The calculations cover 10 crystals that contain zirconium. They were run with PBEsol in VASP 6.6.1. The table collects the resulting longitudinal speed of sound, transverse speed of sound, c-axis product of resistivity and mean free path and Drude plasma energy.

```json
[
  {"crystal": "ZrMoN (P3m1)", "longitudinal speed of sound (km/s)": 6.8, "transverse speed of sound (km/s)": 3.757, "c-axis product of resistivity and mean free path (×10⁻¹⁶ Ω m²)": 14.6, "Drude plasma energy (eV)": 4.47},
  {"crystal": "ZrHf2C2N (P3m1)", "longitudinal speed of sound (km/s)": 6.8, "transverse speed of sound (km/s)": 4.208, "c-axis product of resistivity and mean free path (×10⁻¹⁶ Ω m²)": 22.0, "Drude plasma energy (eV)": 5.37},
  {"crystal": "ZrTiC2 (P4/mmm)", "longitudinal speed of sound (km/s)": 8.9, "transverse speed of sound (km/s)": 5.411, "c-axis product of resistivity and mean free path (×10⁻¹⁶ Ω m²)": 24.7, "Drude plasma energy (eV)": 3.33},
  {"crystal": "ZrCu2Si2 (I4/mmm)", "longitudinal speed of sound (km/s)": 6.3, "transverse speed of sound (km/s)": 3.397, "c-axis product of resistivity and mean free path (×10⁻¹⁶ Ω m²)": 25.4, "Drude plasma energy (eV)": 3.12},
  {"crystal": "ZrAl2Ru3 (P-3m1)", "longitudinal speed of sound (km/s)": 6.3, "transverse speed of sound (km/s)": 3.344, "c-axis product of resistivity and mean free path (×10⁻¹⁶ Ω m²)": 12.1, "Drude plasma energy (eV)": 4.47},
  {"crystal": "ZrNi2Si2 (I4/mmm)", "longitudinal speed of sound (km/s)": 6.8, "transverse speed of sound (km/s)": 3.681, "c-axis product of resistivity and mean free path (×10⁻¹⁶ Ω m²)": 7.1, "Drude plasma energy (eV)": 5.27},
  {"crystal": "ZrHfCN (P3m1)", "longitudinal speed of sound (km/s)": 6.7, "transverse speed of sound (km/s)": 3.915, "c-axis product of resistivity and mean free path (×10⁻¹⁶ Ω m²)": 8.1, "Drude plasma energy (eV)": 4.45},
  {"crystal": "Zr3CN2 (P-3m1)", "longitudinal speed of sound (km/s)": 8.2, "transverse speed of sound (km/s)": 4.861, "c-axis product of resistivity and mean free path (×10⁻¹⁶ Ω m²)": 8.6, "Drude plasma energy (eV)": 7.21},
  {"crystal": "ZrPtRuSi2 (I-4m2)", "longitudinal speed of sound (km/s)": 6.0, "transverse speed of sound (km/s)": 3.227, "c-axis product of resistivity and mean free path (×10⁻¹⁶ Ω m²)": 9.2, "Drude plasma energy (eV)": 4.95},
  {"crystal": "Zr2VN3 (I4/mmm)", "longitudinal speed of sound (km/s)": 7.9, "transverse speed of sound (km/s)": 4.514, "c-axis product of resistivity and mean free path (×10⁻¹⁶ Ω m²)": 25.6, "Drude plasma energy (eV)": 5.98}
]
```

Of all crystals in the table, ZrTiC2 has the highest transverse speed of sound, at 5.411 km/s. The lowest transverse speed of sound belongs to ZrPtRuSi2, at 3.227 km/s. Crystals with a higher longitudinal speed of sound mostly have a higher transverse speed of sound as well. This is a tendency, not a strict rule. Compare ZrNi2Si2 with ZrHfCN. The longitudinal speed of sound of ZrNi2Si2 is higher, 6.8 km/s against 6.7 km/s. But the transverse speed of sound of ZrNi2Si2 is lower, 3.681 km/s against 3.915 km/s. Among the crystals that contain carbon, 4 in all, the mean transverse speed of sound is 4.599 km/s. Among the remaining ones it is 3.653 km/s.